For 8 crystals that contain rhodium, UPET 0.3.1 calculations at the PET-OMat-S level give the Debye temperature, elastic constant C33 and elastic constant C11 shown below.

| crystal | elastic Debye temperature (K) | C33 (GPa) | C11 (GPa) |
|---|---|---|---|
| CoRh (P-3m1) | 469.6 | 403 | 405.4 |
| NiPt2Rh (P3m1) | 250.6 | 321 | 354.2 |
| Al3RhIr2 (P4/mmm) | 413.1 | 313 | 323.8 |
| CoRh (NiAs type) | 437.1 | 309 | 286.2 |
| CuAgRh (P3m1) | 311.3 | 236 | 249.4 |
| TiAlCoRh (P4mm) | 428.1 | 216 | 239.2 |
| Al3Ni2Rh (P4/mmm) | 490.4 | 213 | 237.3 |
| NaRhGe3 (I4mm) | 194.5 | 109 | 78.1 |

In this table, Debye temperature and elastic constant C33 show no clear relation. Debye temperature ranges from 194.5 K for NaRhGe3 to 490.4 K for Al3Ni2Rh.